Calculated densities for crystals that contain oxygen

This table contains calculated values of densities for 15 crystals that contain oxygen. The calculations used PBE and were carried out in the unnamed code. The column for mean atomic mass is derived from the composition alone.

```
crystal,density (g/cm³),mean atomic mass (u)
HfSi2O6 (C222),3.54,37
LiNbO3 (R-3m),3.97,30
Ga2O3 (P-6m2),4.06,37
ZnBe2Te2O (I4/mmm),4.57,59
Zn2CdO3 (P4mm),5.34,49
Ga4O (P-6m2),5.48,59
Zn5O3 (P3m1),5.74,47
La2O (P-3m1),6.04,98
CoNiO2 (P4/mmm),6.58,37
ZnO (rock salt),6.66,41
In6O (P-31c),6.79,101
Cd3O (I4/mmm),8.03,88
Hf6Al2O15 (P2),8.54,59
PbO2 (rutile),8.93,80
Ta2B2O (P-6m2),9.73,80
```

Of all entries, Ta2B2O has the highest density, 9.73 g/cm³, and HfSi2O6 the lowest, 3.54 g/cm³. Crystals with a higher mean atomic mass mostly have a higher density as well. Compare ZnBe2Te2O (mean atomic mass 59 u, density 4.57 g/cm³) with CoNiO2 (mean atomic mass 37 u, density 6.58 g/cm³). Here the crystal with the higher mean atomic mass has the lower density. Density is mean atomic mass divided by volume per atom. For ZnBe2Te2O the volume per atom is 21.5 Å³, for CoNiO2 it is 9.4 Å³. The larger volume makes ZnBe2Te2O the less dense of the two, even with its heavier atoms.